Calculated net spin moments per atom of crystals that contain copper

The table lists the net spin moments per atom of 14 crystals that contain copper, calculated with r2SCAN in VASP 6.6.1. The structures had been relaxed with PBE before these calculations. Unlike the calculated columns, the mean atomic mass comes from the formula.

```
crystal      structure  net moment per atom (μB)  mean atomic mass (u)
NiCu3Pt2         P-3m1                     0.216                 106.6
CuO2             Fd-3m                     0.330                  31.8
Na2CuW2O8          P-1                     0.077                  46.6
Co4Ni3Cu5         Pmm2                     0.763                  60.8
MgCu5O6           P3m1                     0.413                  36.5
CoCuPt            P3m1                     0.000                 105.9
AlCoCuPt          P4mm                     0.350                  86.1
Mn3Cu2AuSn2         Pm                     1.412                  90.8
CuRh         CsCl type                     0.585                  83.2
MnAlCoCu          P4mm                     1.242                  51.1
CoCuAg            P3m1                     0.000                  76.8
Co2Cu            P-6m2                     1.158                  60.5
CoCuC2            Amm2                     0.430                  36.6
Mn3Cu3Sn2         Amm2                     1.331                  74.1
```

A mean net spin moment per atom of 1.328 μB holds for the 3 crystals that contain manganese, compared with 0.393 μB for the remaining ones. Compared across the table, net spin moment per atom and mean atomic mass follow no evident pattern.

The calculations say nothing about whether every one of these crystals can be made. Some are purely hypothetical.